Results for point defects in crystals that contain fluorine: maximum gap near the Fermi level and maximum atomic spin moment

For 9 point defects in crystals that contain fluorine we calculated maximum gap near the Fermi level and maximum atomic spin moment with PBE, using CP2K, and collected the results in the table. These calculations start from structures that had already been relaxed with PBEsol.

```json
[
  {"crystal": "RbKAl2F8", "crystal structure": "Cmmm", "defect": "F interstitial, cell of 25 atoms", "max. gap near the Fermi level (eV)": 6.1, "max. spin moment of an atom (μB)": 0.6},
  {"crystal": "PbF2", "crystal structure": "Immm", "defect": "12.5% O, +1.6% biaxial strain in the (110) plane", "max. gap near the Fermi level (eV)": 2.8, "max. spin moment of an atom (μB)": 0.4},
  {"crystal": "SnF2", "crystal structure": "P4_12_12", "defect": "12.5% In", "max. gap near the Fermi level (eV)": 1.5, "max. spin moment of an atom (μB)": 0.9},
  {"crystal": "Cs2PtF6", "crystal structure": "Fm-3m", "defect": "16.7% O", "max. gap near the Fermi level (eV)": 1.4, "max. spin moment of an atom (μB)": 0.7},
  {"crystal": "GaF3", "crystal structure": "R-3c", "defect": "16.7% S", "max. gap near the Fermi level (eV)": 0.9, "max. spin moment of an atom (μB)": 0.9},
  {"crystal": "Mg3NiF8", "crystal structure": "P2/m", "defect": "F vacancy (site 3 of 4), cell of 23 atoms", "max. gap near the Fermi level (eV)": 0.9, "max. spin moment of an atom (μB)": 1.4},
  {"crystal": "Fe2TeSO8F2", "crystal structure": "C2", "defect": "Mg-doped, cell of 28 atoms", "max. gap near the Fermi level (eV)": 0.6, "max. spin moment of an atom (μB)": 4.1},
  {"crystal": "VF2", "crystal structure": "rutile", "defect": "F vacancy, +0.5% biaxial strain in the (001) plane, cell of 23 atoms", "max. gap near the Fermi level (eV)": 0.4, "max. spin moment of an atom (μB)": 3.4},
  {"crystal": "CrF2", "crystal structure": "P2_1/c", "defect": "6.25% O, −1.2% biaxial strain in the (100) plane", "max. gap near the Fermi level (eV)": 0.3, "max. spin moment of an atom (μB)": 4.0}
]
```

The F interstitial in RbKAl2F8 tops the table in maximum gap near the Fermi level with 6.1 eV, while CrF2 with 6.25% O comes last with 0.3 eV. There is a tendency for the maximum gap near the Fermi level to be smaller in crystals whose maximum atomic spin moment is larger. Compare the F interstitial in RbKAl2F8 with PbF2 with 12.5% O. With 0.6 μB, the F interstitial in RbKAl2F8 has a larger maximum atomic spin moment than PbF2 with 12.5% O (0.4 μB), and still its maximum gap near the Fermi level of 6.1 eV is larger than that of PbF2 with 12.5% O, which is 2.8 eV.